Here are 17 point defects in crystals that contain gallium together with their density of states near the Fermi level and change in volume per atom. These values are calculated, not measured: the method is r2SCAN, and the program is VASP 6.6.1.

```
crystal    crystal structure                      defect  DOS within 0.4 eV of the Fermi level (states/eV per atom)  change in volume (%)
Ga6AsP2N3               P3m1                    5.56% Mg                                                       0.09                   0.1
GaIn2BiP2               P3m1  Sn-doped, cell of 24 atoms                                                       0.09                  -0.8
Ga4As3N                   Cm                    16.7% Ge                                                       0.15                  -0.1
Ga5Sb3As2                R3m                      20% Ge                                                       0.26                   2.5
GaIn3Br3               Pm-3m  Al-doped, cell of 28 atoms                                                       0.26                   0.2
GaIn2Sb3                P3m1  Hf-doped, cell of 24 atoms                                                       0.27                  -0.1
Ga3Pt5                  Cmmm  Zn-doped, cell of 32 atoms                                                       0.27                  -0.3
Ga5GeSn2                P3m1                      20% As                                                       0.34                   1.0
Hf2GaSb3               P-4m2                       25% W                                                       0.35                  -3.3
GaInTe2                 R-3m                    7.14% As                                                       0.38                  -1.8
SrGa2                 P6/mmm  La-doped, cell of 24 atoms                                                       0.38                  -1.1
SrGaCu2                 R-3m                    12.5% Cd                                                       0.42                   1.3
GaIn2Te3               P-3m1  Sn-doped, cell of 24 atoms                                                       0.43                   2.2
AlGaNi2              Heusler  Pb-doped, cell of 32 atoms                                                       0.44                   3.1
GaMo2C              P6_3/mmc                     6.25% W                                                       0.55                   0.0
YTi2Ga4               I4/mmm  Al-doped, cell of 28 atoms                                                       0.73                   0.2
Cr2GaC              P6_3/mmc                     12.5% N                                                       0.87                   0.1
```

If we pick out the 3 crystals that contain arsenic, their mean density of states near the Fermi level is 0.17 states/eV per atom, compared with 0.41 states/eV per atom for the remaining ones. If we sort the crystals by change in volume per atom, the density of states near the Fermi level values come out in no recognisable order.